The following table covers 8 crystals of space group Cmmm. It shows their calculated density, Debye temperature and longitudinal speed of sound, obtained with PET-OMAD-S in UPET.

```
crystal	density (g/cm³)	elastic Debye temperature (K)	longitudinal speed of sound (km/s)
V4C3O	6.0	824	8.9
ZrHf2TiN4	10.4	553	6.5
NbWO4	8.3	550	7.1
WSnO4	8.5	497	6.1
AuRh3	14.7	381	5.2
TiNbGe2	7.4	326	5.1
CaCu2Pt3	12.7	287	4.2
Cd2SnPbS4	6.4	238	3.9
```

We find no clear trend connecting longitudinal speed of sound and density for these crystals. Although AuRh3 and TiNbGe2 agree closely in longitudinal speed of sound (5.2 km/s against 5.1 km/s), they differ clearly in density. The values are 14.7 g/cm³ and 7.4 g/cm³. For the density, a mean of 7.6 g/cm³ holds for the 3 crystals that contain oxygen, and a mean of 10.3 g/cm³ for the others.